Calculated values of band gap, Poisson's ratio and bulk modulus follow for 7 crystals that contain calcium. Method: PBEsol. Program: VASP.

| crystal | band gap (eV) | Poisson's ratio | bulk modulus (GPa) |
|---|---|---|---|
| CaLa3 (Cu3Au type) | 0.0 | 0.26 | 26.09 |
| CaIn (CsCl type) | 0.0 | 0.25 | 38.28 |
| CaCd2 (P6_3/mmc) | 0.0 | 0.25 | 49.40 |
| CaMg3S4 (Pm-3m) | 2.4 | 0.22 | 72.76 |
| SrCa3Zn2N4 (Amm2) | 0.7 | 0.28 | 82.60 |
| CaMg2C3N6 (C2/m) | 3.7 | 0.37 | 92.69 |
| SrCaSn2O6 (Fm-3m) | 1.5 | 0.26 | 159.06 |

Sorting by band gap roughly sorts by bulk modulus too. A larger band gap mostly means a higher bulk modulus. CaMg3S4 and SrCa3Zn2N4 do not fit. With 2.4 eV against 0.7 eV, CaMg3S4 has the larger band gap. Its bulk modulus, 72.76 GPa, is nonetheless lower than that of SrCa3Zn2N4, 82.60 GPa.